**Table of formation energy, mean nearest-neighbour distance and density for crystals that contain cadmium**

The data set covers 9 crystals that contain cadmium. For each crystal it gives formation energy, mean nearest-neighbour distance and density, calculated with SevenNet-l3i5 using SevenNet 0.13.0.

```
crystal             formation energy (eV/atom)  mean nearest-neighbour distance (Å)  density (g/cm³)
Cd4PbSe5 (C2/m)                        -0.4966                                2.875              7.0
HgCdSe2 (P3m1)                         -0.4126                                2.699              6.4
CdGeN2 (R3m)                            0.2950                                1.948              6.3
Zn2CdHg3S6 (P3m1)                      -0.4130                                2.476              5.8
CdGeAs2 (I-42d)                        -0.0987                                2.535              5.3
Be2Cd2TeSe3 (Pmm2)                     -0.5948                                2.413              5.1
Cd6TeSe2S3 (Cm)                        -0.5929                                2.628              5.0
CdS (P6_3mc)                           -0.6457                                2.572              4.6
MgZnCd2S2O2 (Amm2)                     -1.1531                                2.147              4.3
```

- The formation energy ranges from -1.1531 eV/atom for MgZnCd2S2O2 to 0.2950 eV/atom for CdGeN2.
- A higher formation energy tends to go with a higher density.
- Compare CdGeAs2 with Cd4PbSe5. The formation energy of CdGeAs2, -0.0987 eV/atom, is higher than the -0.4966 eV/atom of Cd4PbSe5. The density of CdGeAs2, 5.3 g/cm³, is lower than the 7.0 g/cm³ of Cd4PbSe5. This goes against the tendency.
- The 4 crystals that contain sulfur have a mean formation energy of -0.7012 eV/atom. The others have a mean of -0.2615 eV/atom.